## Calculated Young's modulus and bulk modulus of crystals that contain silicon

So far, 17 crystals that contain silicon have been calculated with WC in SIESTA, and their Young's modulus and bulk modulus are listed in the table.

\begin{tabular}{lrr}
\hline
crystal & Young's modulus (GPa) & bulk modulus (GPa) \\
\hline
Si2SnO6 (C2) & 53 & 39 \\
Cu2HgSiTe4 (I-42m) & 53 & 54 \\
MgSiAs2 (I-42d) & 69 & 61 \\
MgCdSi2As4 (I-4) & 76 & 64 \\
Si5Sn3 (P-43m) & 103 & 67 \\
Si3As4 (P-43m) & 104 & 66 \\
Mg8SiGe3 (Pm-3m) & 109 & 56 \\
ZnSiAs2 (I-42d) & 112 & 83 \\
Mg2Si (antifluorite) & 114 & 59 \\
Si3Sn (P-4m2) & 115 & 74 \\
SiGe (zinc blende) & 140 & 82 \\
Si7Ge (P-43m) & 144 & 88 \\
Si7C (P-43m) & 173 & 107 \\
FeSi (P2\_13) & 339 & 224 \\
MoSi2 (P6\_222) & 376 & 213 \\
SiC (rock salt) & 493 & 244 \\
SiC7 (P-43m) & 759 & 338 \\
\hline
\end{tabular}

Averaged over the 3 crystals that contain carbon, the Young's modulus is 475 GPa, compared with 136 GPa for all others. In general, the Young's modulus is higher where the bulk modulus is higher, with some exceptions. Against this trend, Si5Sn3 has a higher bulk modulus than Mg2Si (67 GPa and 59 GPa), but its Young's modulus of 103 GPa is lower than the 114 GPa of Mg2Si.